**Table of electron affinity and ionisation energy for sheets that contain sulfur**

Below are 8 sheets that contain sulfur. For each one, GPAW 26.7.0 calculations at the LDA level give the electron affinity and ionisation energy shown. All calculations use geometries relaxed beforehand with rev-vdW-DF2.

```
crystal          form  electron affinity (eV)  ionisation energy (eV)
PtS2         2 layers                   5.066                    5.83
PtSeS        3 layers                   5.119                    5.40
GeS          4 layers                   3.834                    5.10
GeSnS2   single layer                   4.137                    5.11
SnS          3 layers                   3.755                    4.66
MoS2         3 layers                   4.583                    5.62
GeSnSeS      2 layers                   4.106                    4.94
PtSnS4       2 layers                   5.316                    6.19
```

The ionisation energy is highest for PtSnS4, at 6.19 eV, and lowest for SnS, at 4.66 eV. As the ionisation energy rises, the electron affinity tends to rise too. PtS2 does not fit this tendency: its ionisation energy is higher than that of PtSeS (5.83 eV against 5.40 eV), yet its electron affinity is smaller, 5.066 eV against 5.119 eV. If you average the ionisation energy over the 3 crystals that contain platinum, you get 5.81 eV. For the remaining crystals you get 5.09 eV.